Listed below are 12 crystals of space group P1 together with their effective electron masses, as calculated in GPAW 26.7.0 at the GLLB-SC level. The crystal structures had been relaxed beforehand with a different method, PBEsol. The mean atomic mass is simply read off from the formula of each crystal, not obtained from the calculations.

```
crystal       electron mass (mₑ)  mean atomic mass (u)
Si2As3PO14                  0.56                    27
Mg4Hf2SiGeN8                0.34                    42
Mg3ZnSi4As8                 0.19                    53
MgZnCd2Te3S                 0.15                    91
Mg3ZnCd2Se6                 0.18                    70
BaPb2As2O8                  0.56                    64
SiGeSeS3                    0.75                    46
HfSi4GeN8                   0.51                    34
Mg4SiGeSn2N8                0.27                    34
MgZnCd2Te2S2                0.17                    79
Mg4Si2GeSnN8                0.34                    29
MgZnCd2TeS3                 0.20                    67
```

The effective electron mass ranges from 0.15 mₑ for MgZnCd2Te3S up to 0.75 mₑ for SiGeSeS3. As a general trend, a crystal with a higher mean atomic mass tends to have a smaller effective electron mass. Compare BaPb2As2O8 with Mg4SiGeSn2N8. The mean atomic mass is 64 u for BaPb2As2O8 and 34 u for Mg4SiGeSn2N8, so BaPb2As2O8 has the higher mean atomic mass, but its effective electron mass is larger: 0.56 mₑ against 0.27 mₑ. Averaged over the 8 crystals that contain magnesium, the effective electron mass is 0.23 mₑ. For the remaining crystals it is 0.59 mₑ.